This table covers 11 point defects in crystals that contain magnesium. Its columns give the distance to the site's neighbours and change in volume per atom. The numbers come from SevenNet-0 calculations run in SevenNet 0.13.0.

<table>
<tr><th>crystal</th><th>crystal structure</th><th>defect</th><th>mean distance to neighbours (Å)</th><th>change in volume (%)</th></tr>
<tr><td>MgZn3O4</td><td>P3m1</td><td>N-doped, cell of 32 atoms</td><td>1.9960</td><td>0.391</td></tr>
<tr><td>MgCdSn2O6</td><td>R3</td><td>Ta-doped, cell of 40 atoms</td><td>2.0292</td><td>0.075</td></tr>
<tr><td>Mg2ZnO3</td><td>P-3m1</td><td>Li-doped, cell of 24 atoms</td><td>2.1748</td><td>-1.649</td></tr>
<tr><td>Mg3Zn5O8</td><td>Pm</td><td>F-doped, cell of 32 atoms</td><td>2.2034</td><td>2.175</td></tr>
<tr><td>MgO</td><td>rock salt</td><td>6.25% Ga</td><td>2.2248</td><td>2.174</td></tr>
<tr><td>MgZn3CdO5</td><td>R3m</td><td>5% P</td><td>2.3468</td><td>2.491</td></tr>
<tr><td>MgZn5O6</td><td>P3m1</td><td>Cl-doped, cell of 36 atoms</td><td>2.4380</td><td>3.602</td></tr>
<tr><td>MgSe</td><td>R3m</td><td>P-doped, cell of 24 atoms</td><td>2.4952</td><td>-0.072</td></tr>
<tr><td>Mg2TeSe</td><td>Pmn2_1</td><td>As-doped, cell of 32 atoms</td><td>2.5688</td><td>-0.923</td></tr>
<tr><td>MgCdS2</td><td>R-3m</td><td>In-doped, cell of 28 atoms</td><td>2.7321</td><td>0.601</td></tr>
<tr><td>MgPbSeS</td><td>Cm</td><td>25% Cl, −1.6% biaxial strain in the (11-20) plane</td><td>2.9404</td><td>0.797</td></tr>
</table>

- Which crystal has the largest change in volume per atom? The answer is Cl-doped MgZn5O6, with 3.602 %. The smallest change in volume per atom is found for Li-doped Mg2ZnO3, with -1.649 %.
- Next, compare the distance to the site's neighbours with the change in volume per atom. In this table, the two show no clear relation.
- Compare Li-doped Mg2ZnO3 and F-doped Mg3Zn5O8. Their distance to the site's neighbours is almost the same, 2.1748 Å and 2.2034 Å. Their change in volume per atom is clearly different, -1.649 % and 2.175 %.